Table of longitudinal speed of sound and transverse speed of sound, crystals of two elements

All values below are calculated results, not measurements: longitudinal speed of sound and transverse speed of sound of 13 crystals of two elements, obtained with MACE-MPA-0 using MACE.

```
crystal              longitudinal speed of sound (km/s)  transverse speed of sound (km/s)
CoSi2 (fluorite)                                    7.7                              3.85
YAl2 (cubic Laves)                                  6.1                              3.77
NiRh2 (I4/mmm)                                      6.0                              3.18
CoCu (Amm2)                                         5.1                              2.64
TiCo (CsCl type)                                    5.7                              2.50
Co2B (antifluorite)                                 6.0                              2.43
CsP2 (cubic Laves)                                  4.3                              2.35
Fe3Pd5 (Pm)                                         4.7                              2.34
Cu3Sn (Pmmn)                                        4.2                              2.00
NaSb (P4/mmm)                                       3.5                              1.89
HfNb3 (P2/m)                                        4.2                              1.44
SrBr2 (fluorite)                                    3.1                              1.43
Ga3Au (Amm2)                                        2.6                              0.91
```

Of all entries, CoSi2 has the highest transverse speed of sound, at 3.85 km/s. Ga3Au has the lowest, at 0.91 km/s. In most cases, the crystal with the higher transverse speed of sound also has the higher longitudinal speed of sound. CoCu goes against this: its transverse speed of sound is higher than that of Co2B (2.64 km/s against 2.43 km/s), yet its longitudinal speed of sound is lower (5.1 km/s against 6.0 km/s).